The table below lists the lattice parameter a, shear modulus and Poisson's ratio of 7 crystals of space group I-42m, all calculated with r2SCAN+rVV10 in the unnamed code.

| crystal | a (Å) | shear modulus (GPa) | Poisson's ratio |
|---|---|---|---|
| GaInCu2Se4 | 5.6833 | 27 | 0.33 |
| CaBe3O4 | 4.4255 | 65 | 0.32 |
| Be3HgO4 | 4.2469 | 81 | 0.31 |
| Be3CdO4 | 4.2206 | 83 | 0.30 |
| Be3CoO4 | 4.0205 | 107 | 0.28 |
| MgBe3O4 | 4.0268 | 107 | 0.27 |
| ZnBe3O4 | 4.0145 | 115 | 0.26 |

Comparing the columns, crystals with a higher shear modulus mostly have a lower Poisson's ratio. Reading down the Poisson's ratio column, GaInCu2Se4 has the highest value at 0.33, and ZnBe3O4 has the lowest at 0.26.